**Computed ionisation energy, band gap and electron affinity for films with (100) faces**

The table lists the ionisation energy, band gap and electron affinity of 6 films with (100) faces, calculated with rVV10 in VASP. Structure relaxation had been done earlier with PBE.

| crystal | crystal structure | film | ionisation energy (eV) | band gap (eV) | electron affinity (eV) |
|---|---|---|---|---|---|
| LaCuSeO(100) | P4/nmm | 6.1 Å | 3.473 | 0.846 | 2.627 |
| Sc2GeTe2Se2(100) | Imm2 | 5.7 Å | 4.904 | 0.696 | 4.208 |
| HfO2(100) | P4_2/nmc | 5.4 Å | 4.934 | 2.382 | 2.551 |
| Al2GaInN4(100) | I-4 | 11.5 Å | 4.964 | 0.343 | 4.621 |
| In2SeS2(100) | C2 | 9.9 Å | 6.025 | 0.836 | 5.189 |
| TiO2(100) | – | 14 Å, O at the surface | 7.736 | 2.178 | 5.558 |

Where the ionisation energy was higher, the electron affinity was usually larger too. An exception appeared between HfO2(100) and LaCuSeO(100). The ionisation energy was 4.934 eV for HfO2(100) and 3.473 eV for LaCuSeO(100), but the electron affinity was 2.551 eV and 2.627 eV, so the electron affinity of HfO2(100) was smaller. For HfO2(100) the ionisation energy was 4.934 eV and the electron affinity 2.551 eV. For Al2GaInN4(100) the ionisation energy was close, at 4.964 eV, but the electron affinity was 4.621 eV.